**Films that contain nickel and their calculated net spin moment per atom, mean nearest-neighbour distance and surface energy**

The following values of net spin moment per atom, mean nearest-neighbour distance and surface energy were obtained from PBE calculations in VASP 6.6.1 for 11 films that contain nickel.

```
crystal        crystal structure    film  net moment per atom (μB)  mean nearest-neighbour distance (Å)  surface energy (J/m²)
CoNi3B2(110)                Fmm2   3.6 Å                     0.256                               1.9443                   2.26
Fe3Ni2(0001)                R-3m  12.3 Å                     1.914                               2.3801                   2.22
FeCoNi(11-20)               P3m1   8.0 Å                     1.701                               2.3940                   2.12
NiCu(110)                   C2/m   7.2 Å                     0.216                               2.4152                   2.01
FeNi3(100)                I4/mmm   7.1 Å                     1.232                               2.4470                   2.28
FeCoNi2(110)                Pmm2   8.1 Å                     1.437                               2.4401                   1.98
Ni3Cu(100)                I4/mmm   3.5 Å                     0.486                               2.4053                   1.96
NiPt(10-10)                 R-3m   4.7 Å                     0.573                               2.4915                   1.87
Fe2CoNi(110)                Pmmm   6.2 Å                     1.989                               2.4173                   2.09
Ni4Pt3(100)                 C2/m  10.7 Å                     0.569                               2.5228                   2.02
CoNiB(110)                  Fmmm   3.6 Å                     0.445                               1.9440                   2.37
```

Of all crystals listed, Fe2CoNi(110) has the largest net spin moment per atom (1.989 μB), while NiCu(110) has the smallest (0.216 μB). Within this table, the mean nearest-neighbour distance and the net spin moment per atom appear to be unrelated. Among the crystals listed, 5 contain iron. Their mean net spin moment per atom is 1.655 μB, compared with 0.424 μB for the rest. For Ni3Cu(100) and Fe2CoNi(110), the mean nearest-neighbour distance is nearly equal (2.4053 Å and 2.4173 Å), while the net spin moment per atom differs markedly (0.486 μB and 1.989 μB).